Exercise: minimum direct gaps for a set of crystals of space group Cm

We calculated the minimum direct gaps for 9 crystals of space group Cm with HSE06@PBE in GPAW. The results are given in the table. All crystal structures had been relaxed beforehand with PBE+D3(BJ). Unlike the other columns, the mean atomic mass was not calculated but taken from the chemical formula.

```
crystal,mean atomic mass (u),minimum direct gap (eV)
CaMgBr2Cl2,49.18,5.782
AsPN2Cl4,34.46,4.441
SbPN2Cl4,40.32,3.904
BiPN2Cl4,51.22,2.208
Mo3Se5S,79.42,1.934
Ga7InSe4S4,65.44,1.836
ZrHf2Se4S2,92.02,1.529
Mo2TeSe3,92.74,1.525
InBi2SbS6,84.69,1.511
```

Of all entries, CaMgBr2Cl2 had the largest minimum direct gap (5.782 eV) and InBi2SbS6 the smallest minimum direct gap (1.511 eV). As a rule, though not without exceptions, the crystals with the higher mean atomic mass were those with the smaller minimum direct gap. For CaMgBr2Cl2 compared with AsPN2Cl4, the tendency was reversed. The mean atomic mass was 49.18 u against 34.46 u, while the minimum direct gap was 5.782 eV against 4.441 eV, so CaMgBr2Cl2 had the higher mean atomic mass and still the larger minimum direct gap. For the 4 entries that contain chlorine, the mean minimum direct gap came to 4.084 eV, whereas the other entries gave 1.667 eV. Along the series AsPN2Cl4 4.441 eV, SbPN2Cl4 3.904 eV, BiPN2Cl4 2.208 eV, where one element moved down its group, the minimum direct gap dropped steadily. Whether all of these crystals can actually be made was not settled by the calculations, and some of them exist only on paper.